Calculated longitudinal speed of sound, minimum direct gap and volume per atom of crystals that contain nitrogen

The longitudinal speed of sound, minimum direct gap and volume per atom reported here for 8 crystals that contain nitrogen are calculated values. I obtained them with PBEsol, as implemented in Quantum ESPRESSO 7.5, and list them in the table. I obtained the mean atomic mass from the chemical formula alone, not from the calculations.

```json
[
  {"crystal": "Sc3AlN4 (Cmmm)", "longitudinal speed of sound (km/s)": 10.04, "mean atomic mass (u)": 27.2, "minimum direct gap (eV)": 0.2, "volume per atom (Å³)": 10.5},
  {"crystal": "GaAl3N4 (I-42m)", "longitudinal speed of sound (km/s)": 9.37, "mean atomic mass (u)": 25.8, "minimum direct gap (eV)": 3.3, "volume per atom (Å³)": 10.7},
  {"crystal": "TiPN3 (Amm2)", "longitudinal speed of sound (km/s)": 9.12, "mean atomic mass (u)": 24.2, "minimum direct gap (eV)": 0.5, "volume per atom (Å³)": 12.7},
  {"crystal": "GaAlN2 (I-42d)", "longitudinal speed of sound (km/s)": 8.53, "mean atomic mass (u)": 31.2, "minimum direct gap (eV)": 2.8, "volume per atom (Å³)": 10.9},
  {"crystal": "HfPN3 (Amm2)", "longitudinal speed of sound (km/s)": 6.70, "mean atomic mass (u)": 50.3, "minimum direct gap (eV)": 0.8, "volume per atom (Å³)": 14.3},
  {"crystal": "ScInN2 (P-4m2)", "longitudinal speed of sound (km/s)": 6.15, "mean atomic mass (u)": 46.9, "minimum direct gap (eV)": 1.9, "volume per atom (Å³)": 14.8},
  {"crystal": "Hf2TeN2 (Immm)", "longitudinal speed of sound (km/s)": 4.67, "mean atomic mass (u)": 102.5, "minimum direct gap (eV)": 0.8, "volume per atom (Å³)": 18.9},
  {"crystal": "Ba2HN (R-3m)", "longitudinal speed of sound (km/s)": 3.55, "mean atomic mass (u)": 72.4, "minimum direct gap (eV)": 1.3, "volume per atom (Å³)": 23.2}
]
```

The calculated longitudinal speed of sound is lowest for Ba2HN, with 3.55 km/s, and highest for Sc3AlN4, with 10.04 km/s. On the whole, the volume per atom falls as the longitudinal speed of sound rises: where the longitudinal speed of sound is higher, the volume per atom is mostly smaller. The trend breaks down for TiPN3 relative to GaAlN2. Its longitudinal speed of sound is higher, at 9.12 km/s against 8.53 km/s, but its volume per atom is larger, at 12.7 Å³ against 10.9 Å³. I find a mean longitudinal speed of sound of 9.31 km/s for the 3 crystals that contain aluminium, and of 6.04 km/s for the rest.